### Crystals that contain barium: minimum direct gap and effective electron mass

For this report I calculated the minimum direct gap and effective electron mass of 9 crystals that contain barium, using LDA (VWN) in FLEUR MaX-R8.1, and the results are gathered in the table below. The geometries come from an earlier relaxation with PBEsol.

| crystal | structure | minimum direct gap (eV) | electron mass (mₑ) |
|---|---|---|---|
| BaF2 | fluorite | 6.716 | 0.48 |
| Ba2BiAsO6 | Fm-3m | 2.454 | 0.30 |
| BaTiO3 | P4mm | 2.138 | 0.59 |
| Ba2ZrPbO6 | P4/mmm | 0.859 | 0.21 |
| BaCuSF | P4/nmm | 1.460 | 0.49 |
| BaMg2Sb2 | P-3m1 | 1.467 | 0.32 |
| BaO2 | I4/mmm | 2.051 | 0.56 |
| BaLiAs | P-6m2 | 0.495 | 0.12 |
| BaAlGeH | P3m1 | 1.169 | 0.25 |

Crystals whose minimum direct gap is larger mostly turn out to have a larger effective electron mass as well. Ba2BiAsO6 and BaCuSF are a case where the tendency fails, since Ba2BiAsO6 has the larger minimum direct gap (2.454 eV compared with 1.460 eV) but an effective electron mass that is smaller (0.30 mₑ compared with 0.49 mₑ). Another case that does not fit is BaF2 against BaTiO3. Although BaF2 has the larger minimum direct gap, at 6.716 eV rather than 2.138 eV, its effective electron mass of 0.48 mₑ is smaller than the 0.59 mₑ calculated for BaTiO3. BaF2 comes out with the largest minimum direct gap in the table, 6.716 eV, whilst BaLiAs has the smallest minimum direct gap, 0.495 eV.